This brief covers 17 crystals that contain oxygen. The effective electron mass, minimum direct gap and volume per atom in the table come from my vdW-DF-cx calculations in SIESTA.

```json
[
  {"crystal": "K4Br2O (I4/mmm)", "electron mass (mₑ)": 0.4, "minimum direct gap (eV)": 1.132, "volume per atom (Å³)": 31.429},
  {"crystal": "TiO2 (P6_222)", "electron mass (mₑ)": 1.2, "minimum direct gap (eV)": 3.561, "volume per atom (Å³)": 19.365},
  {"crystal": "TiCdCl2O2 (Pmm2)", "electron mass (mₑ)": 1.0, "minimum direct gap (eV)": 2.117, "volume per atom (Å³)": 18.250},
  {"crystal": "LaCuO2 (R-3m)", "electron mass (mₑ)": 0.7, "minimum direct gap (eV)": 2.561, "volume per atom (Å³)": 18.088},
  {"crystal": "Si2SnO6 (C222)", "electron mass (mₑ)": 0.8, "minimum direct gap (eV)": 3.064, "volume per atom (Å³)": 16.119},
  {"crystal": "CsCdHCO3 (P-6m2)", "electron mass (mₑ)": 0.3, "minimum direct gap (eV)": 0.837, "volume per atom (Å³)": 15.471},
  {"crystal": "MgZn2Ge3O6 (P3m1)", "electron mass (mₑ)": 0.8, "minimum direct gap (eV)": 1.083, "volume per atom (Å³)": 14.257},
  {"crystal": "MgZn2CdO4 (Amm2)", "electron mass (mₑ)": 0.2, "minimum direct gap (eV)": 0.791, "volume per atom (Å³)": 13.720},
  {"crystal": "LiBiO3 (R-3)", "electron mass (mₑ)": 0.3, "minimum direct gap (eV)": 1.019, "volume per atom (Å³)": 12.684},
  {"crystal": "ScGaCu2O4 (P-3m1)", "electron mass (mₑ)": 0.5, "minimum direct gap (eV)": 1.494, "volume per atom (Å³)": 11.930},
  {"crystal": "CuRhO2 (R-3m)", "electron mass (mₑ)": 0.5, "minimum direct gap (eV)": 0.951, "volume per atom (Å³)": 11.694},
  {"crystal": "H2SO3 (P1)", "electron mass (mₑ)": 1.6, "minimum direct gap (eV)": 5.210, "volume per atom (Å³)": 10.538},
  {"crystal": "Li5SbO5 (C2/m)", "electron mass (mₑ)": 0.5, "minimum direct gap (eV)": 2.681, "volume per atom (Å³)": 10.286},
  {"crystal": "AlInO3 (R-3c)", "electron mass (mₑ)": 0.3, "minimum direct gap (eV)": 2.000, "volume per atom (Å³)": 10.115},
  {"crystal": "ScBO3 (R-3c)", "electron mass (mₑ)": 1.4, "minimum direct gap (eV)": 4.336, "volume per atom (Å³)": 9.956},
  {"crystal": "LiAsO3 (R-3)", "electron mass (mₑ)": 0.5, "minimum direct gap (eV)": 3.231, "volume per atom (Å³)": 9.892},
  {"crystal": "Si3GeO8 (Pmmm)", "electron mass (mₑ)": 0.4, "minimum direct gap (eV)": 3.402, "volume per atom (Å³)": 8.414}
]
```

Of all entries, H2SO3 shows the largest minimum direct gap, 5.210 eV. At the other end is MgZn2CdO4, with 0.791 eV. On the whole, the effective electron mass follows the minimum direct gap: a larger minimum direct gap mostly comes with a larger effective electron mass. Si3GeO8 and MgZn2Ge3O6 do not fit the tendency. With 3.402 eV against 1.083 eV, Si3GeO8 has the larger minimum direct gap, while its effective electron mass of 0.4 mₑ is smaller than the 0.8 mₑ of MgZn2Ge3O6. For the 3 entries that contain cadmium, the mean minimum direct gap comes to 1.248 eV. For the others it is 2.552 eV.